### Films with (100) faces: calculated density of states near the Fermi level and work function

The table below lists the density of states near the Fermi level and work function of 11 films with (100) faces, calculated with PBE in GPAW 26.7.0 with local orbitals. Before these calculations, all structures were relaxed with a different method, PBEsol.

```
crystal	crystal structure	film	DOS within 0.2 eV of the Fermi level (states/eV per atom)	work function (eV)
TiSi(100)	Pnma	9.7 Å	0.55	2.943
MgGaN(100)	P4/nmm	6.3 Å	0.18	3.618
W2Mo3(100)	C2/m	12.8 Å	0.74	4.094
Co2C(100)	Pnnm	6.5 Å	1.35	4.132
HfTiSi3Ge(100)	C2	4.3 Å	0.59	4.238
PtBi2(100)	I4/mmm	6.8 Å	0.57	4.261
ZrPtGe2(100)	Pmn2_1	4.1 Å	0.59	4.495
PtGe2(100)	Pnnm	11.5 Å	0.49	4.729
HgTe(100)	I-4m2	5.9 Å	0.40	4.870
OsB2(100)	Pmmn	5.7 Å	0.34	5.158
IrO2(100)	rutile	9.0 Å	0.69	6.368
```

No clear relation between density of states near the Fermi level and work function shows up in this table. At the two ends of the work function range stand IrO2(100), at the top with 6.368 eV, and TiSi(100), at the bottom with 2.943 eV.